**Crystals of three elements: density of states near the Fermi level and net spin moment per atom**

The table gives calculated values of the density of states near the Fermi level and net spin moment per atom for 12 crystals of three elements. The calculations were done in VASP 6.6.1 with rSCAN. Before these calculations, the crystal structures were relaxed with PBEsol, which is another method. Unlike the other columns, the mean atomic mass was not calculated in the runs but simply worked out from the formula.

\begin{tabular}{lrrrr}
\hline
crystal & structure & DOS within 0.2 eV of the Fermi level (states/eV per atom) & net moment per atom (μB) & mean atomic mass (u) \\
\hline
VW2N3 & Immm & 0.495 & 0.35 & 77 \\
MnNi2Si & Heusler & 0.517 & 1.05 & 50 \\
MnFe2Ni3 & P4/mmm & 0.545 & 1.80 & 57 \\
Co3Ge2Te2 & R-3m & 0.571 & 0.60 & 82 \\
MnFe2Ni2 & I4mm & 0.574 & 1.96 & 57 \\
LiFePt2 & P4/mmm & 0.596 & 1.01 & 113 \\
Fe2PdPt & Pmmm & 0.601 & 1.72 & 103 \\
EuAuSb & P6\_3/mmc & 0.641 & 2.33 & 157 \\
InCoNi & P3m1 & 0.658 & 0.56 & 77 \\
Co3Pd3Pt2 & P4mm & 0.738 & 0.97 & 111 \\
Fe3NiSb4 & P2/m & 0.780 & 0.73 & 89 \\
CoNiSi & half-Heusler & 1.189 & 0.64 & 49 \\
\hline
\end{tabular}

EuAuSb has the largest net spin moment per atom in the table (2.33 μB), while the smallest net spin moment per atom belongs to VW2N3 (0.35 μB). In this table, there is no clear relation between the mean atomic mass and the net spin moment per atom. Taking only the 4 crystals that contain cobalt, the mean net spin moment per atom comes out as 0.69 μB, compared with 1.37 μB for the remaining ones.